# Results for crystals that contain boron: mean nearest-neighbour distance, density and formation energy

This table collects the mean nearest-neighbour distance, density and formation energy of 16 crystals that contain boron. The values come from MACE-MPA-0 calculations carried out in MACE 0.3.16. Mean atomic mass is determined by the formula and was not calculated.

| crystal | mean nearest-neighbour distance (Å) | mean atomic mass (u) | density (g/cm³) | formation energy (eV/atom) |
|---|---|---|---|---|
| GePbB2O6 (R-3) | 1.5590 | 39.74 | 5.8 | -2.10 |
| Ge2B12C (Cm) | 1.6994 | 19.13 | 3.4 | 0.14 |
| GaInB2N4 (Amm2) | 1.7356 | 32.77 | 5.8 | -0.23 |
| Al5BN6 (R3) | 1.7712 | 19.15 | 3.3 | -1.28 |
| ScAl4BN6 (P3m1) | 1.8363 | 20.64 | 3.3 | -1.21 |
| Sc3Al3Ga5BN12 (P31m) | 1.8838 | 30.97 | 4.5 | -0.98 |
| SrB6 (Pm-3m) | 1.8894 | 21.78 | 3.5 | -0.47 |
| WMoB4 (P-3m1) | 1.9436 | 53.84 | 9.6 | -0.40 |
| Fe5CoNi2B8 (Pm) | 1.9572 | 33.88 | 7.2 | -0.33 |
| Sc4In2BN7 (I4mm) | 1.9987 | 37.02 | 5.3 | -0.83 |
| Ga2WB2 (Imm2) | 2.0200 | 68.98 | 9.1 | 0.25 |
| WMoB2 (I4_1md) | 2.0998 | 75.35 | 11.9 | -0.47 |
| B2SbAs (P-4m2) | 2.1512 | 54.58 | 5.7 | 0.24 |
| InBSbAs (Pmm2) | 2.3113 | 80.58 | 5.9 | 0.20 |
| In2BAsP2 (I-4m2) | 2.3597 | 62.89 | 4.8 | 0.06 |
| Sc3SnB (Pm-3m) | 2.5114 | 52.88 | 4.4 | -0.59 |

No crystal in the table exceeds the mean nearest-neighbour distance of Sc3SnB, which is 2.5114 Å. None falls below that of GePbB2O6, which is 1.5590 Å. Where the mean nearest-neighbour distance is larger, the mean atomic mass is mostly higher too. SrB6 and GePbB2O6 depart from this. SrB6 has the larger mean nearest-neighbour distance (1.8894 Å against 1.5590 Å), yet its mean atomic mass is lower (21.78 u against 39.74 u). With almost equal mean nearest-neighbour distances, 1.9987 Å for Sc4In2BN7 and 2.0200 Å for Ga2WB2, the two crystals still differ markedly in mean atomic mass: 37.02 u against 68.98 u.